## Results for crystals that contain arsenic: estimated Vickers hardness, density and longitudinal speed of sound

We calculated the estimated Vickers hardness, density and longitudinal speed of sound of 14 crystals that contain arsenic with PET-OMat-S. The runs were done in UPET 0.3.1. The table below collects the results.

```json
[
  {"crystal": "Al4Sb2AsP", "structure": "P1", "estimated Vickers hardness (GPa)": 5.26, "density (g/cm³)": 3.7, "longitudinal speed of sound (km/s)": 5.37},
  {"crystal": "Al4GaAs5", "structure": "R3m", "estimated Vickers hardness (GPa)": 6.03, "density (g/cm³)": 3.9, "longitudinal speed of sound (km/s)": 5.52},
  {"crystal": "Ga4SbAs3", "structure": "Pmm2", "estimated Vickers hardness (GPa)": 5.33, "density (g/cm³)": 5.1, "longitudinal speed of sound (km/s)": 4.45},
  {"crystal": "Al3In2Sb3As2", "structure": "Cm", "estimated Vickers hardness (GPa)": 3.92, "density (g/cm³)": 4.6, "longitudinal speed of sound (km/s)": 4.24},
  {"crystal": "Al4In2AsP5", "structure": "P3m1", "estimated Vickers hardness (GPa)": 5.90, "density (g/cm³)": 3.4, "longitudinal speed of sound (km/s)": 6.01},
  {"crystal": "In2B2AsP3", "structure": "Pm", "estimated Vickers hardness (GPa)": 4.06, "density (g/cm³)": 4.7, "longitudinal speed of sound (km/s)": 4.60},
  {"crystal": "Al3AsP2", "structure": "I-4m2", "estimated Vickers hardness (GPa)": 6.63, "density (g/cm³)": 2.8, "longitudinal speed of sound (km/s)": 6.99},
  {"crystal": "GaIn5As6", "structure": "Cm", "estimated Vickers hardness (GPa)": 4.03, "density (g/cm³)": 5.3, "longitudinal speed of sound (km/s)": 4.02},
  {"crystal": "Ga3InAs4", "structure": "P3m1", "estimated Vickers hardness (GPa)": 4.87, "density (g/cm³)": 5.1, "longitudinal speed of sound (km/s)": 4.39},
  {"crystal": "In4SbAs3", "structure": "P-43m", "estimated Vickers hardness (GPa)": 3.48, "density (g/cm³)": 5.3, "longitudinal speed of sound (km/s)": 3.77},
  {"crystal": "InAs", "structure": "Pa-3", "estimated Vickers hardness (GPa)": 3.67, "density (g/cm³)": 5.8, "longitudinal speed of sound (km/s)": 3.67},
  {"crystal": "Ga3In3SbAs2P3", "structure": "Pm", "estimated Vickers hardness (GPa)": 4.78, "density (g/cm³)": 4.9, "longitudinal speed of sound (km/s)": 4.47},
  {"crystal": "AlIn5As6", "structure": "Pmm2", "estimated Vickers hardness (GPa)": 4.15, "density (g/cm³)": 5.1, "longitudinal speed of sound (km/s)": 4.14},
  {"crystal": "Al2Ga3Sb3AsP", "structure": "Cm", "estimated Vickers hardness (GPa)": 4.98, "density (g/cm³)": 4.6, "longitudinal speed of sound (km/s)": 4.62}
]
```

We observe an inverse trend between the longitudinal speed of sound and the density. Exceptions may occur. Compare Ga3In3SbAs2P3 with Al3In2Sb3As2. The longitudinal speed of sound is higher for Ga3In3SbAs2P3 (4.47 km/s against 4.24 km/s). The density is higher for Ga3In3SbAs2P3 (4.9 g/cm³ against 4.6 g/cm³). The 7 crystals that contain aluminium have a mean longitudinal speed of sound of 5.27 km/s. The remaining crystals average 4.20 km/s.